Using vdW-DF in SIESTA 5.4.2, we calculated the degree of spin polarisation near the Fermi level, density of states near the Fermi level and maximum atomic spin moment of 7 crystals that contain copper, and the results are listed below. Before these calculations, the crystal structures were relaxed with PBEsol. Mean atomic mass needs no calculation of the crystal. It is fixed by the formula.

| crystal | structure | degree of spin polarisation (%) | DOS within 0.2 eV of the Fermi level (states/eV per atom) | max. spin moment of an atom (μB) | mean atomic mass (u) |
|---|---|---|---|---|---|
| CoNi2Cu4Pt | P4/mmm | 65.45 | 1.2 | 1.61 | 78.2 |
| CoCu3 | Pmm2 | 54.83 | 0.8 | 1.40 | 62.4 |
| Co3Ni4Cu3 | P3m1 | 58.49 | 0.9 | 1.64 | 60.2 |
| Co2Cu2Ag | R-3m | 46.81 | 0.5 | 1.59 | 70.6 |
| AlCoCuRu | P4mm | 35.22 | 1.2 | 0.91 | 62.6 |
| MgZnCu2O4 | Pm | 6.99 | 0.8 | 0.07 | 35.1 |
| CoNi2Cu2 | R3m | 53.47 | 0.9 | 1.55 | 60.7 |

The table spans maximum atomic spin moment values from 0.07 μB for MgZnCu2O4 up to 1.64 μB for Co3Ni4Cu3. A larger maximum atomic spin moment mostly comes with a higher degree of spin polarisation near the Fermi level in this table, though not in every case. Exceptions exist. Take Co2Cu2Ag: its maximum atomic spin moment, 1.59 μB, is larger than that of CoCu3, 1.40 μB. Yet its degree of spin polarisation near the Fermi level, 46.81 %, is lower than that of CoCu3, 54.83 %. Of the crystals listed, 3 contain nickel. Their mean maximum atomic spin moment is 1.60 μB, while the others have a mean of 0.99 μB. These calculations do not tell us whether all of these crystals can actually be made, and some of them exist only on paper.